For this part of the work we calculated the mean nearest-neighbour distance, bulk modulus and Young's modulus of 15 crystals of two elements, using rVV10 as implemented in VASP, and the results are collected in the table below. Unlike the other columns, the mean atomic mass was not calculated but taken from the formula of each crystal.

| crystal | mean nearest-neighbour distance (Å) | bulk modulus (GPa) | mean atomic mass (u) | Young's modulus (GPa) |
|---|---|---|---|---|
| BP (P6_3/mmc) | 1.86 | 70.35 | 20.89 | 113.05 |
| GaN (zinc blende) | 1.98 | 164.33 | 41.87 | 248.41 |
| HfO2 (I4_1/amd) | 2.07 | 183.23 | 70.16 | 132.99 |
| SnO2 (I4_1/amd) | 2.09 | 141.31 | 50.24 | 122.77 |
| TiC (rock salt) | 2.18 | 246.61 | 29.94 | 423.19 |
| NiSi2 (fluorite) | 2.37 | 134.50 | 38.29 | 116.56 |
| WS2 (R3m) | 2.44 | 60.59 | 82.65 | 96.03 |
| MoSe2 (P6_3/mmc) | 2.57 | 50.10 | 84.63 | 76.66 |
| SnSe2 (CdI2 type) | 2.79 | 34.84 | 92.22 | 42.53 |
| GeSe (NiAs type) | 2.90 | 53.18 | 75.80 | 74.44 |
| MnI2 (C2/m) | 2.91 | 21.23 | 102.91 | 26.31 |
| As2Te3 (R-3m) | 2.93 | 38.65 | 106.53 | 58.32 |
| ZrTe2 (Pa-3) | 2.96 | 62.14 | 115.47 | 59.90 |
| SnTe (Pnma) | 3.02 | 23.21 | 123.16 | 28.39 |
| CdI2 (CdI2 type) | 3.05 | 20.51 | 122.07 | 22.40 |

The table suggests that a higher bulk modulus goes, more often than not, with a higher Young's modulus. This tendency does not hold everywhere. ZrTe2 has a higher bulk modulus than MoSe2 (62.14 GPa against 50.10 GPa), yet its Young's modulus of 59.90 GPa is lower than the 76.66 GPa of MoSe2. Of all the entries, TiC shows the highest Young's modulus, namely 423.19 GPa, and CdI2 the lowest, namely 22.40 GPa.